### Point defects in crystals that contain titanium: density of states near the Fermi level, change in volume per atom, substitution energy and maximum atomic spin moment

For 6 point defects in crystals that contain titanium we calculated the density of states near the Fermi level, change in volume per atom, substitution energy and maximum atomic spin moment with r2SCAN, using the unnamed plane-wave code, and the results are collected in the following table.

| crystal | crystal structure | defect | DOS within 0.4 eV of the Fermi level (states/eV per atom) | change in volume (%) | substitution energy (eV) | max. spin moment of an atom (μB) |
|---|---|---|---|---|---|---|
| TiAu2 | I4/mmm | Hf-doped, cell of 27 atoms | 0.5 | 1.1 | -0.393 | 0.6 |
| Ti | hcp | Fe-doped, cell of 36 atoms | 1.1 | -0.8 | 0.481 | 3.1 |
| TiPt3 | P6_3/mmc | V-doped, cell of 32 atoms | 0.5 | -0.2 | 1.745 | 1.8 |
| TiN | rock salt | Ni-doped, cell of 32 atoms | 0.4 | -0.2 | 4.359 | 1.5 |
| Ba2TiRuO6 | Fm-3m | Ta-doped, cell of 40 atoms | 0.2 | 1.1 | -0.142 | 1.0 |
| TiAlCo2 | Heusler | Ge-doped, cell of 32 atoms | 0.3 | 0.1 | 0.255 | 0.9 |

The largest maximum atomic spin moment belongs to Fe-doped Ti (3.1 μB). The smallest maximum atomic spin moment belongs to Hf-doped TiAu2 (0.6 μB). The maximum atomic spin moment and the change in volume per atom mostly move in opposite directions here. Not every pair fits. Ta-doped Ba2TiRuO6 has a maximum atomic spin moment of 1.0 μB and Ge-doped TiAlCo2 one of 0.9 μB, so the maximum atomic spin moment of Ta-doped Ba2TiRuO6 is larger, but the change in volume per atom of Ta-doped Ba2TiRuO6 is larger: 1.1 %, compared with 0.1 % for Ge-doped TiAlCo2. The defects considered here are neutral, with energies given for atoms exchanged with the pure elements.